## Computed Poisson's ratio and volume per atom for crystals that contain tin

We report here the Poisson's ratio and volume per atom of 8 crystals that contain tin, as calculated at the PBEsol level in GPAW.

```
crystal             structure  Poisson's ratio  volume per atom (Å³)
GeSn                NiAs type             0.38                23.452
SnS                 rock salt             0.27                23.559
CsSnI2Br               P4/mmm             0.30                43.939
Zn2GeSnAs4                I-4             0.27                23.702
ZnSnO3                    R32             0.35                11.354
CsSnI3       cubic perovskite             0.30                46.705
ZrTi3Ni4Sn4             P-43m             0.27                17.291
Mg2Sn            antifluorite             0.24                25.453
```

No clear relationship between the Poisson's ratio and the volume per atom is apparent in this table. Of the crystals considered, GeSn has the highest Poisson's ratio, at 0.38, whereas Mg2Sn, at 0.24, has the lowest.